The volume per atom and density of 16 crystals of space group P4/mmm that contain beryllium were computed at the PBE level with VASP 6.6.1. The table below gives the results. The mean atomic masses were derived from the formulas alone.

```
crystal    mean atomic mass (u)  volume per atom (Å³)  density (g/cm³)
Zn2BeTe3                     87                 29.76             4.86
MgBeTe3                      83                 24.00             5.76
Be2Pt                        71                 13.24             8.91
BeSe5                        67                 19.79             5.65
K2Be2Pt                      58                 26.92             3.59
BeSn2S3                      57                 20.23             4.69
Be3Te2S                      52                 19.49             4.46
Zr2BeS4                      46                 23.92             3.17
Be3ReH                       43                 10.28             6.92
Ti4BeP                       39                 21.73             2.95
Be2CdS3                      38                 18.45             3.40
Mg2BeSeO2                    28                 12.00             3.89
Be3B2Cl3                     19                 16.03             2.01
Be2SO3                       16                  9.74             2.79
LiBe4                         9                 14.86             0.96
LiBe3                         8                  9.13             1.54
```

The largest volume per atom in the table belonged to Zn2BeTe3 (29.76 Å³), the smallest to LiBe3 (9.13 Å³). A higher mean atomic mass tended to go with a larger volume per atom.

Be2Pt and Ti4BeP went against this tendency. Be2Pt had the higher mean atomic mass (71 u against 39 u), yet its volume per atom (13.24 Å³) was smaller than that of Ti4BeP (21.73 Å³). Averaged over the 3 crystals that contain tellurium, the volume per atom was 24.42 Å³, against 16.64 Å³ for the rest.